**The minimum optical phonon frequency and elastic constant C13 of crystals that contain phosphorus**

For this report I calculated the minimum optical phonon frequency and elastic constant C13 of 10 crystals that contain phosphorus, using PET-MAD-S 1.6 in UPET 0.3.1, and the results are gathered in the table below.

```
crystal             min. optical phonon at Γ (cm⁻¹)  C13 (GPa)
BaLi4P2 (I4_1/amd)                            44.58       12.0
Hg2PBr (R3m)                                  17.02       12.1
BaCd2AsP (P4mm)                               52.06       27.0
Al5SbAs3P (R3m)                               47.68       33.0
Cd3P2 (P-3m1)                                 59.46       43.1
Al4AsP2N (R3m)                                74.97       46.5
B5As2P2N (R3m)                               117.58       50.0
ZrHf2PC (R3m)                                 84.96       70.9
ScTaP2 (P6_3/mmc)                             75.59      101.0
TaWMoP3 (P3m1)                               109.13      150.7
```

On the whole, crystals with a higher minimum optical phonon frequency also have a higher elastic constant C13, although the pattern is not perfect. B5As2P2N goes against this. Its minimum optical phonon frequency is higher than that of ScTaP2 (117.58 cm⁻¹ against 75.59 cm⁻¹), yet its elastic constant C13 is lower (50.0 GPa against 101.0 GPa). B5As2P2N comes out with the highest minimum optical phonon frequency in the table, 117.58 cm⁻¹, whilst Hg2PBr has the lowest minimum optical phonon frequency, 17.02 cm⁻¹.